### Results for sheets that contain sulfur: minimum direct gap and effective hole mass

Listed here are minimum direct gap and effective hole mass for 6 sheets that contain sulfur. The values were obtained from calculations with LDA in CP2K 2026.2. Before these calculations, the structures were relaxed with r2SCAN+D3(BJ).

| crystal | form | minimum direct gap (eV) | hole mass (mₑ) |
|---|---|---|---|
| Sn3Se5S | 2 layers | 0.608 | 0.3 |
| Ga4Se3S | 2 layers | 1.495 | 2.5 |
| In4TeSeS2 | single layer | 1.062 | 0.2 |
| Mo2TeS3 | 2 layers | 1.252 | 1.4 |
| MoTeS | single layer | 1.452 | 2.9 |
| MnS2 | 2 layers | 0.511 | 9.1 |

The effective hole mass ranges from 0.2 mₑ for In4TeSeS2 to 9.1 mₑ for MnS2. Within this set, the effective hole mass and the minimum direct gap vary without a clear connection. A mean effective hole mass of 1.0 mₑ is found for the 3 crystals that contain selenium. For the others, the mean is 4.5 mₑ.